Calculated shear modulus, minimum optical phonon frequency, density and elastic constant C44: crystals that contain oxygen

Calculated shear modulus, minimum optical phonon frequency, density and elastic constant C44 of 18 crystals that contain oxygen are given below. Method: PBEsol. Program: VASP.

<table>
<tr><th>crystal</th><th>structure</th><th>shear modulus (GPa)</th><th>min. optical phonon at Γ (cm⁻¹)</th><th>density (g/cm³)</th><th>C44 (GPa)</th></tr>
<tr><td>ZrHfPb2O6</td><td>P4/mmm</td><td>87.46</td><td>-123.84</td><td>9.227</td><td>68.5</td></tr>
<tr><td>HfSO</td><td>P2_13</td><td>61.75</td><td>104.94</td><td>8.435</td><td>63.9</td></tr>
<tr><td>SrSn2PbO6</td><td>P4/mmm</td><td>89.86</td><td>-90.44</td><td>7.738</td><td>81.1</td></tr>
<tr><td>Ba2CdWO6</td><td>Fm-3m</td><td>57.19</td><td>-105.98</td><td>7.652</td><td>51.6</td></tr>
<tr><td>RhO2</td><td>rutile</td><td>100.64</td><td>147.80</td><td>7.299</td><td>116.4</td></tr>
<tr><td>LaNbO3</td><td>cubic perovskite</td><td>40.72</td><td>25.15</td><td>7.152</td><td>14.0</td></tr>
<tr><td>LaCeO3</td><td>P3m1</td><td>42.38</td><td>103.60</td><td>7.039</td><td>63.1</td></tr>
<tr><td>CaPbO3</td><td>R-3</td><td>45.77</td><td>100.58</td><td>6.801</td><td>46.7</td></tr>
<tr><td>Ba2NbFeO6</td><td>P4/mmm</td><td>89.96</td><td>100.51</td><td>6.546</td><td>96.7</td></tr>
<tr><td>MgRh2O4</td><td>spinel</td><td>50.49</td><td>173.85</td><td>6.309</td><td>61.0</td></tr>
<tr><td>LaYAl2O6</td><td>Fm-3m</td><td>144.21</td><td>-236.42</td><td>6.061</td><td>156.8</td></tr>
<tr><td>Ba3SnO</td><td>Pm-3m</td><td>27.64</td><td>39.25</td><td>5.803</td><td>28.2</td></tr>
<tr><td>TiO</td><td>NiAs type</td><td>177.38</td><td>248.14</td><td>5.671</td><td>216.9</td></tr>
<tr><td>ScInO3</td><td>cubic perovskite</td><td>40.43</td><td>-317.06</td><td>5.346</td><td>21.8</td></tr>
<tr><td>Sr2ZrTiO6</td><td>P4/mmm</td><td>103.91</td><td>-251.74</td><td>5.250</td><td>89.8</td></tr>
<tr><td>MgAs2O6</td><td>P4_2/mnm</td><td>108.83</td><td>94.08</td><td>5.220</td><td>122.3</td></tr>
<tr><td>ZrGeO4</td><td>I-4m2</td><td>54.61</td><td>153.27</td><td>5.062</td><td>38.7</td></tr>
<tr><td>Al2Si2O7</td><td>Fd-3m</td><td>98.19</td><td>-186.13</td><td>4.024</td><td>47.3</td></tr>
</table>

The highest elastic constant C44 belongs to TiO, at 216.9 GPa. The lowest belongs to LaNbO3, at 14.0 GPa. As a tendency, shear modulus is higher in crystals whose elastic constant C44 is higher. HfSO and Al2Si2O7 depart from this. The elastic constant C44 of HfSO is higher (63.9 GPa against 47.3 GPa), but its shear modulus is lower (61.75 GPa against 98.19 GPa). Likewise, LaCeO3 has a higher elastic constant C44 than ZrGeO4 (63.1 GPa against 38.7 GPa) and still a lower shear modulus (42.38 GPa against 54.61 GPa).

A negative frequency in this table stands for an imaginary mode, which shows that the structure as given is not stable.